So far, 10 crystals that contain silicon have been calculated with PBE in SIESTA 5.4.2, and their density, volume per atom and formation energy are listed in the table.

\begin{tabular}{lrrr}
\hline
crystal & density (g/cm³) & volume per atom (Å³) & formation energy (eV/atom) \\
\hline
Si2GeSnO8 (Immm) & 5.36 & 9.70 & -1.931 \\
Al2Ga2SiO8 (Cm) & 4.29 & 10.40 & -2.412 \\
CoCuSiGe (Pm) & 6.84 & 13.55 & -0.104 \\
NiPdSi2 (Pm) & 6.68 & 13.75 & -0.473 \\
Zr3Si3N8 (P-6) & 4.00 & 13.95 & -1.239 \\
Ni2Ru2SiGe3 (Pm) & 8.28 & 14.17 & -0.309 \\
TiSi2 (Cmcm) & 3.98 & 14.45 & -0.569 \\
Si3C (C2) & 2.60 & 15.35 & 0.401 \\
NaLi2Si (I4/mmm) & 1.55 & 17.44 & -0.090 \\
SrSi (Cmcm) & 3.45 & 27.86 & -0.563 \\
\hline
\end{tabular}

For volume per atom, the range runs from 9.70 Å³ for Si2GeSnO8 up to 27.86 Å³ for SrSi. Crystals with a larger volume per atom mostly have a lower density, though not in every case. Against this trend, Ni2Ru2SiGe3 has a larger volume per atom than Al2Ga2SiO8 (14.17 Å³ and 10.40 Å³), but its density of 8.28 g/cm³ is higher than the 4.29 g/cm³ of Al2Ga2SiO8. Mean atomic mass decides the comparison here: 70.69 u for Ni2Ru2SiGe3 against 26.88 u for Al2Ga2SiO8. Density is that mass divided by the volume per atom, so Ni2Ru2SiGe3 ends up denser even though its volume per atom is larger. One more exception appears for CoCuSiGe and Si2GeSnO8. Even though CoCuSiGe has the larger volume per atom, 13.55 Å³ versus 9.70 Å³ for Si2GeSnO8, the density of CoCuSiGe is higher, with 6.84 g/cm³ versus 5.36 g/cm³. Since density is mean atomic mass divided by volume per atom, the heavier atoms of CoCuSiGe (55.80 u against 31.29 u for Si2GeSnO8) make it the denser of the two, despite its larger volume per atom. The volume per atom of Zr3Si3N8 (13.95 Å³) is close to that of Ni2Ru2SiGe3 (14.17 Å³), but the density is not: 4.00 g/cm³ compared with 8.28 g/cm³. Usually, PBE overestimates volumes slightly compared with measurements, so the densities come out slightly low.